# Poisson's ratio, volume per atom and longitudinal speed of sound across crystals that contain germanium

Let's start with the table. It has 9 crystals that contain germanium, and the Poisson's ratio, volume per atom and longitudinal speed of sound for each come from calculations with PET-MAD-S 1.6 in UPET.

| crystal | structure | Poisson's ratio | volume per atom (Å³) | longitudinal speed of sound (km/s) |
|---|---|---|---|---|
| HfGe5N8 | R-3m | 0.227 | 10.49 | 7.614 |
| Mg2SiGeN4 | Pc | 0.247 | 11.18 | 8.899 |
| CsGeI2Cl | P4/mmm | 0.259 | 37.56 | 2.943 |
| Cs2GePbI6 | P4/m | 0.288 | 45.83 | 2.444 |
| Ge2Pb5C3 | P3m1 | 0.308 | 23.87 | 3.260 |
| HfAgGe | I4/mmm | 0.310 | 17.94 | 4.281 |
| Sr2AuPd3Ge4 | C222 | 0.326 | 20.17 | 3.834 |
| SiGeSn2 | C222 | 0.389 | 22.60 | 3.698 |
| Ta2Si2Ge3C | Cmm2 | 0.424 | 16.56 | 3.721 |

A crystal with a higher longitudinal speed of sound here usually has a smaller volume per atom, though it isn't a strict rule. If you compare Mg2SiGeN4 with HfGe5N8, it goes against the trend. Mg2SiGeN4 has the higher longitudinal speed of sound (8.899 km/s against 7.614 km/s), and still its volume per atom (11.18 Å³) is larger than that of HfGe5N8 (10.49 Å³). The longitudinal speed of sound spans from 2.444 km/s for Cs2GePbI6 up to 8.899 km/s for Mg2SiGeN4. So a word of caution: whether every crystal here can be made is not something these calculations show, and a few are known only on paper.